This table contains band gaps of 8 crystals that contain tantalum. The values come from r2SCAN+rVV10 calculations run in the unnamed code. Unlike the other columns, the mean atomic mass does not come from the calculations but from the formula.

| crystal | band gap (eV) | mean atomic mass (u) |
|---|---|---|
| Ta2Si (I4/mcm) | 0.00 | 130 |
| TaN (Fm-3m) | 0.00 | 97 |
| TaN (rock salt) | 0.00 | 97 |
| TaC (rock salt) | 0.00 | 96 |
| Ta2O5 (I4/mmm) | 2.15 | 63 |
| Ta2O5 (C2/m) | 2.58 | 63 |
| Ta2O5 (Cmmm) | 2.69 | 63 |
| TaF5 (C2/m) | 6.32 | 46 |

Crystals with a larger band gap tend to have a lower mean atomic mass.